For 7 crystals that contain sulfur I have computed the density of states near the Fermi level, Young's modulus and bulk modulus with optB88-vdW, using SIESTA. The results are collected in the table below.

<table>
<tr><th>crystal</th><th>structure</th><th>DOS within 0.2 eV of the Fermi level (states/eV per atom)</th><th>Young's modulus (GPa)</th><th>bulk modulus (GPa)</th></tr>
<tr><td>LaS</td><td>rock salt</td><td>0.59</td><td>104.38</td><td>83</td></tr>
<tr><td>PdPtS2</td><td>R3m</td><td>0.58</td><td>68.92</td><td>65</td></tr>
<tr><td>ScS</td><td>rock salt</td><td>0.54</td><td>145.93</td><td>104</td></tr>
<tr><td>YS</td><td>rock salt</td><td>0.45</td><td>118.62</td><td>96</td></tr>
<tr><td>Zn4Se3S</td><td>Pm-3m</td><td>0.21</td><td>104.97</td><td>75</td></tr>
<tr><td>GeSeS</td><td>P2/m</td><td>0.17</td><td>50.68</td><td>40</td></tr>
<tr><td>TiS2</td><td>P6_3mc</td><td>0.13</td><td>59.25</td><td>44</td></tr>
</table>

On the whole, crystals with a higher bulk modulus also have a higher Young's modulus, although the rule is not without exceptions. A counterexample: LaS (bulk modulus 83 GPa, Young's modulus 104.38 GPa) and Zn4Se3S (bulk modulus 75 GPa, Young's modulus 104.97 GPa). The bulk modulus of LaS is higher, yet its Young's modulus is lower.